### Crystals that contain nitrogen: densities of states near the Fermi level

This section reports the densities of states near the Fermi level of 13 crystals that contain nitrogen. The values were computed at the AM05 level using Quantum ESPRESSO. Each crystal structure had first been relaxed using PBEsol. The mean atomic mass is determined by the formula and does not depend on the calculations.

| crystal | DOS within 0.2 eV of the Fermi level (states/eV per atom) | mean atomic mass (u) |
|---|---|---|
| In2BiN (P4/nmm) | 0.42 | 113.2 |
| HfN (rock salt) | 0.30 | 96.2 |
| Hf2CN (P4/mmm) | 0.22 | 95.7 |
| GaInSbN (Pmm2) | 0.29 | 80.1 |
| Ta2Ru2CN3 (C2/m) | 0.44 | 77.3 |
| HfMoN2 (P-6m2) | 0.28 | 75.6 |
| AlInSbN (P3m1) | 0.23 | 69.4 |
| ZrN (NiAs type) | 0.37 | 52.6 |
| Ru2NClF2 (Pmmm) | 0.54 | 48.3 |
| InB3As2N2 (P3m1) | 0.06 | 40.6 |
| YSc2N3 (I4/mmm) | 0.03 | 36.8 |
| TiVCN (P4/mmm) | 0.52 | 31.2 |
| Ti2NClF2 (Pmmm) | 0.42 | 30.5 |

No clear trend connects the mean atomic mass with the density of states near the Fermi level here. The density of states near the Fermi level ranges from 0.03 states/eV per atom for YSc2N3 to 0.54 states/eV per atom for Ru2NClF2.